Calculations with r2SCAN in VASP gave the densities of states near the Fermi level of 12 crystals that contain phosphorus. These values are collected in the table. The structures used here come from an earlier relaxation with PBE. Unlike the other columns, the mean atomic mass is fixed by the formula. It was not calculated.

```
crystal,mean atomic mass (u),DOS within 0.2 eV of the Fermi level (states/eV per atom)
Au4SnPbP4 (Amm2),124,0.33
LuAuPF (R3m),105,0.26
ScB5P (P4mm),19,0.30
AlIn3AsP3 (Amm2),67,0.48
LaCrPO (P4/nmm),59,0.26
YSc2Al2P5 (R3m),39,0.11
Al4AsPS3 (P-6m2),34,0.13
Ag6AsP (P-6m2),94,0.15
Al3Sb2As3P2 (R3m),61,0.21
MgCuPCl (Pmm2),39,0.24
BaAu4P2 (R-3m),141,0.19
Ta2NbMoP4 (Pm),84,0.30
```

Here the mean atomic mass does not follow the density of states near the Fermi level in any clear pattern. AlIn3AsP3 has the highest density of states near the Fermi level in the table, at 0.48 states/eV per atom. YSc2Al2P5 has the lowest, at 0.11 states/eV per atom.